This table holds calculated electron affinity, minimum direct gap and ionisation energy for 10 films that contain oxygen. The method is HSEsol, and the program is the unnamed code. The geometries come from an earlier relaxation with PBE.

| crystal | crystal structure | film | electron affinity (eV) | minimum direct gap (eV) | ionisation energy (eV) |
|---|---|---|---|---|---|
| MgTiO3(0001) | R-3 | 4.7 Å | 1.584 | 3.8 | 5.00 |
| HfTiO4(001) | P2/c | 5.1 Å | 2.599 | 4.6 | 7.18 |
| AlInCu2O4(11-20) | P-3m1 | 6.2 Å | 3.878 | 1.7 | 5.56 |
| ZnAlInO4(11-20) | R3m | 6.6 Å | 4.102 | 3.2 | 7.28 |
| CoAgO2(11-20) | P6_3/mmc | 4.3 Å | 4.313 | 1.4 | 5.72 |
| AlInO3(11-20) | R3m | 11.5 Å | 4.497 | 3.0 | 7.46 |
| TaVO5(100) | Pmn2_1 | 9.4 Å | 4.667 | 3.2 | 7.70 |
| AgReO4(001) | I4_1/a | 8.7 Å | 4.879 | 4.0 | 8.73 |
| TiWO5(100) | Pmn2_1 | 9.5 Å | 5.260 | 2.9 | 7.65 |
| TiSiO4(100) | Cmmm | 12.6 Å | 5.982 | 2.9 | 8.85 |

The electron affinity is mostly larger where the ionisation energy is higher. HfTiO4(001) and AlInCu2O4(11-20) break the pattern. The ionisation energy of HfTiO4(001) is higher (7.18 eV against 5.56 eV), but its electron affinity is smaller (2.599 eV against 3.878 eV). Of all entries, TiSiO4(100) has the largest electron affinity (5.982 eV) and MgTiO3(0001) the smallest (1.584 eV).